### Computed density, mean nearest-neighbour distance and maximum atomic spin moment of crystals of space group P3m1

This table covers 7 crystals of space group P3m1. For each crystal it gives density, mean nearest-neighbour distance and maximum atomic spin moment, as calculated with PBEsol in VASP.

| crystal | density (g/cm³) | mean nearest-neighbour distance (Å) | max. spin moment of an atom (μB) |
|---|---|---|---|
| TiTa2AlCo8 | 10.599 | 2.43 | 0.50 |
| Fe6SiGe2Sn3 | 7.861 | 2.47 | 1.45 |
| CrRu2WN4 | 10.645 | 2.03 | 1.78 |
| HfTi4CrN6 | 7.373 | 2.10 | 2.06 |
| Mn2NCl | 5.282 | 1.95 | 2.93 |
| LaFe3O6 | 5.465 | 2.00 | 3.96 |
| Mn5PbS6 | 4.222 | 2.39 | 4.13 |

The density is highest for CrRu2WN4 (10.645 g/cm³). It is lowest for Mn5PbS6 (4.222 g/cm³). The density and the maximum atomic spin moment tend to move in opposite directions in this table. The tendency fails for CrRu2WN4 and TiTa2AlCo8. The density is 10.645 g/cm³ for CrRu2WN4 and 10.599 g/cm³ for TiTa2AlCo8. The maximum atomic spin moment is 1.78 μB for CrRu2WN4 and 0.50 μB for TiTa2AlCo8, so that of CrRu2WN4 is larger.

Not every crystal listed here is known to be makeable. Some exist only as calculated structures.